Table of distance to the site's neighbours and change in volume per atom for point defects in crystals that contain arsenic

The table covers 18 point defects in crystals that contain arsenic. Their distance to the site's neighbours and change in volume per atom were not measured but calculated, using PBE as implemented in VASP 6.6.1.

```
crystal	crystal structure	defect	mean distance to neighbours (Å)	change in volume (%)
AlGaIn2As4	Pmm2	Sn-doped, cell of 32 atoms	2.7019	2.4
AlGa5Sb5As	Cm	10% Sn	2.8255	2.4
GaIn2As2P	P3m1	Hg-doped, cell of 24 atoms	2.6497	1.5
Cu3AsS4	Pmn2_1	Pd-doped, cell of 32 atoms	2.3680	1.0
Ga2AsP	R3m	14.3% S	2.5083	1.4
In7As2P5	R3m	20% Sn	2.8758	4.6
Al6SbAs2P3	P3m1	25% Si	2.4837	-0.2
AlIn7As6P2	Pm	8.33% Ge	2.6551	-0.1
GaInAsP	P3m1	25% Hg	2.5907	-0.7
AlGaSbAs	P3m1	Cd-doped, cell of 36 atoms	2.7293	0.6
GaAlAs2	Cm	Pb-doped, cell of 24 atoms	2.7534	4.0
In6AsP5	Cm	Si-doped, cell of 24 atoms	2.5936	0.6
Ga2In3As2P3	R3m	Cd-doped, cell of 30 atoms	2.5791	-0.3
Ga7Sb3As3P	P1	Si-doped, cell of 28 atoms	2.5123	0.9
Ga4InAs5	R3m	Zn-doped, cell of 30 atoms	2.4855	-1.0
RuAs2	Pnnm	Mn-doped, cell of 24 atoms	2.4468	-0.8
GaIn4AsP4	R3m	Se-doped, cell of 30 atoms	2.7503	2.1
TaNbAsP	Cm	16.7% Si	2.5762	0.4
```

In most pairs of crystals, the one with the larger distance to the site's neighbours also had the larger change in volume per atom. GaInAsP with 25% Hg and Pd-doped Cu3AsS4 did not fit this. The distance to the site's neighbours of GaInAsP with 25% Hg was larger (2.5907 Å against 2.3680 Å), but its change in volume per atom, −0.7 %, was smaller than the 1.0 % of Pd-doped Cu3AsS4. Another exception was found for AlIn7As6P2 with 8.33% Ge, which had a larger distance to the site's neighbours than Ga2AsP with 14.3% S (2.6551 Å and 2.5083 Å) but a change in volume per atom that was smaller (−0.1 % and 1.4 %). The distance to the site's neighbours was largest for In7As2P5 with 20% Sn and smallest for Pd-doped Cu3AsS4, with values of 2.8758 Å and 2.3680 Å.